## Table of volume per atom and density for crystals of space group P-6m2 that contain antimony

This log entry collects the volume per atom and density of 10 crystals of space group P-6m2 that contain antimony, calculated at the PBE level in the unnamed code. The mean atomic mass follows from the formula alone and is not an output of the runs.

\begin{tabular}{lrrr}
\hline
crystal & volume per atom (Å³) & density (g/cm³) & mean atomic mass (u) \\
\hline
ScSbS3 & 23.29 & 3.749 & 52.58 \\
AlIn3Sb2N2 & 26.65 & 5.008 & 80.37 \\
ScInSbP3 & 24.04 & 4.311 & 62.41 \\
AlGeSbH2 & 22.05 & 3.365 & 44.68 \\
Sb2Te2O3 & 24.77 & 5.236 & 78.10 \\
Zr2SbH & 17.71 & 7.155 & 76.30 \\
GaIn3SbN & 37.03 & 4.111 & 91.66 \\
BiSbTe2S & 42.83 & 4.792 & 123.60 \\
Sc3B2Sb & 21.07 & 3.655 & 46.37 \\
Al3B2Sb & 16.55 & 3.752 & 37.39 \\
\hline
\end{tabular}

Of all entries, BiSbTe2S comes out with the largest volume per atom (42.83 Å³) and Al3B2Sb with the smallest volume per atom (16.55 Å³). Set side by side, mean atomic mass and volume per atom mostly move in the same direction, a higher mean atomic mass going with a larger volume per atom. An exception is Zr2SbH against ScSbS3. Its mean atomic mass is higher (76.30 u against 52.58 u), yet its volume per atom is smaller (17.71 Å³ against 23.29 Å³).